Mean nearest-neighbour distance and bulk modulus of crystals that contain bromine

This entry covers 12 crystals that contain bromine. Their mean nearest-neighbour distance and bulk modulus come from PBEsol calculations run in GPAW 26.7.0. The mean atomic mass in the table is not a calculated result. It follows directly from the formula.

| crystal | mean nearest-neighbour distance (Å) | mean atomic mass (u) | bulk modulus (GPa) |
|---|---|---|---|
| Cs4IBr3 (Pm-3m) | 3.67 | 112 | 12 |
| KTlBr2 (P-3m1) | 3.27 | 101 | 18 |
| In3Br2Cl (P-6m2) | 3.18 | 90 | 18 |
| Na4Br3Cl (Pm-3m) | 2.93 | 46 | 23 |
| Cs2AgAsBr6 (Fm-3m) | 2.90 | 93 | 30 |
| Li3BrCl2 (I4/mmm) | 2.52 | 29 | 33 |
| SrCaAsBr (P4/mmm) | 3.03 | 71 | 40 |
| Sr2Ca2AsPBr2 (I4/mmm) | 2.99 | 65 | 42 |
| CuAgBr2 (P3m1) | 2.48 | 83 | 43 |
| SrCaPBr (P4/mmm) | 2.98 | 60 | 43 |
| Cu2BrCl (P-4m2) | 2.33 | 61 | 58 |
| CuBr (rock salt) | 2.64 | 72 | 66 |

In general, where the mean nearest-neighbour distance is larger, the bulk modulus is lower, with some exceptions. It does not hold for SrCaPBr and Li3BrCl2. Here the crystal with the larger mean nearest-neighbour distance, SrCaPBr (2.98 Å against 2.52 Å), is also the one whose bulk modulus is higher (43 GPa against 33 GPa).

CuBr has the highest bulk modulus in the table, at 66 GPa, and Cs4IBr3 the lowest, at 12 GPa. On average, the bulk modulus comes to 56 GPa for the 3 crystals that contain copper and to 29 GPa for the remaining ones.